Crystals of three elements with their computed minimum direct gap, density and mean nearest-neighbour distance

Listed are 8 crystals of three elements together with their minimum direct gap, density and mean nearest-neighbour distance. The numbers come from calculations with PBEsol+D3, run in GPAW.

| crystal | minimum direct gap (eV) | density (g/cm³) | mean nearest-neighbour distance (Å) |
|---|---|---|---|
| CuSbI4 (P2/m) | 0.509 | 5.832 | 2.8402 |
| Zn3Te2Se (I-4m2) | 1.149 | 5.824 | 2.5197 |
| In4Se3S (P3m1) | 0.467 | 5.537 | 2.5958 |
| In2AsP (P3m1) | 0.160 | 5.331 | 2.5576 |
| Al2GaSb3 (P3m1) | 0.616 | 4.749 | 2.6420 |
| CdZnS2 (P3m1) | 1.390 | 4.726 | 2.3510 |
| Al3SbAs2 (P3m1) | 0.773 | 3.975 | 2.4803 |
| AlB3N4 (Amm2) | 3.242 | 3.436 | 1.5964 |

By and large, the mean nearest-neighbour distance and the minimum direct gap move in opposite directions here: where the mean nearest-neighbour distance is larger, the minimum direct gap is usually smaller. CuSbI4 runs against this trend. Its mean nearest-neighbour distance is larger than that of In2AsP (2.8402 Å against 2.5576 Å), yet its minimum direct gap is larger (0.509 eV against 0.160 eV).